Calculated formation energy, density and mean nearest-neighbour distance for crystals of space group Cm that contain phosphorus

For 14 crystals of space group Cm that contain phosphorus, the table gives the formation energy, density and mean nearest-neighbour distance as calculated with PBEsol in the unnamed plane-wave code.

```
crystal       formation energy (eV/atom)  density (g/cm³)  mean nearest-neighbour distance (Å)
Ga6Sb2As3P                        -0.015            6.281                               2.5617
GaIn7Sb7P                         -0.078            5.610                               2.7094
In3SbAsP                          -0.139            5.426                               2.6100
In6SbP5                           -0.160            4.988                               2.5650
B2AsP                             -0.217            4.234                               1.9810
Ga3SbAsP                          -0.239            5.140                               2.4209
Ag10P2S8I3Cl                      -0.246            5.655                               2.3647
Ga4SbAsP2                         -0.276            4.928                               2.3994
Al3SbAsP                          -0.349            3.577                               2.4354
Al2In2AsP3                        -0.365            4.019                               2.4258
Al5In2SbAsP5                      -0.373            3.667                               2.4151
Al6As5P                           -0.457            3.502                               2.4278
Sc2AlBP4                          -0.504            2.796                               2.2121
VMn2PO7                           -2.061            3.966                               1.6944
```

Of all entries, Ga6Sb2As3P has the highest density (6.281 g/cm³) and Sc2AlBP4 the lowest density (2.796 g/cm³). A higher density tends to go with a higher formation energy. One exception is Ag10P2S8I3Cl compared with In6SbP5: a higher density (5.655 g/cm³ against 4.988 g/cm³), but a lower formation energy (-0.246 eV/atom against -0.160 eV/atom). A further exception: with 3.966 g/cm³ against 3.577 g/cm³, VMn2PO7 has a higher density than Al3SbAsP, yet a lower formation energy (-2.061 eV/atom against -0.349 eV/atom). Similar density does not mean similar formation energy: Al2In2AsP3 and VMn2PO7 have 4.019 g/cm³ and 3.966 g/cm³, but -0.365 eV/atom and -2.061 eV/atom. Down the group, the density rises step by step: Al3SbAsP 3.577 g/cm³, Ga3SbAsP 5.140 g/cm³, In3SbAsP 5.426 g/cm³.